**Computed distance to the site's neighbours, substitution energy and density of states near the Fermi level of arsenic-doped crystals**

For 12 arsenic-doped crystals, the distance to the site's neighbours, substitution energy and density of states near the Fermi level were computed with the unnamed plane-wave code using r2SCAN. The values are collected in the table below.

```
crystal      crystal structure                             defect  mean distance to neighbours (Å)  substitution energy (eV)  DOS within 0.4 eV of the Fermi level (states/eV per atom)
TaN                    WC type         As-doped, cell of 36 atoms                             2.38                     5.285                                                       0.04
TaSn2Se3S3                   –  As-doped, sheet, cell of 27 atoms                             2.62                     1.626                                                       0.16
WSiGe                       Cm         As-doped, cell of 36 atoms                             2.70                     1.052                                                       0.18
ThSiS                   I4/mmm         As-doped, cell of 30 atoms                             2.97                    −0.986                                                       0.21
NbAl3                   I4/mmm         As-doped, cell of 36 atoms                             2.83                     1.383                                                       0.21
Y4TaN5                      I4         As-doped, cell of 40 atoms                             2.61                     3.269                                                       0.23
TaAl3                   I4/mmm         As-doped, cell of 36 atoms                             2.84                     1.417                                                       0.24
ZrTiSi4                   Amm2         As-doped, cell of 30 atoms                             2.79                     0.240                                                       0.29
CuAu2Sn3                 P-3m1         As-doped, cell of 36 atoms                             2.72                     0.481                                                       0.33
TiTaSi4                   Amm2         As-doped, cell of 30 atoms                             2.66                     1.047                                                       0.42
ZrPt3Si4                    Pm         As-doped, cell of 32 atoms                             2.77                     0.163                                                       0.43
Zr3Ti3SiGe2              P-62m         As-doped, cell of 54 atoms                             2.81                    −1.056                                                       0.63
```

Within this set, As-doped TaN shows the highest substitution energy and As-doped Zr3Ti3SiGe2 the lowest. Where the density of states near the Fermi level is higher, the substitution energy is usually lower. A comparison of As-doped TiTaSi4 with As-doped ThSiS runs the other way. With 0.42 states/eV per atom against 0.21 states/eV per atom, the density of states near the Fermi level of As-doped TiTaSi4 is higher, while its substitution energy, 1.047 eV against −0.986 eV, is higher. Of the crystals listed, 5 contain tantalum. Their mean substitution energy is 2.529 eV, against 0.182 eV for the remainder.

The defects are neutral, and their energies refer to atoms exchanged with the pure elements.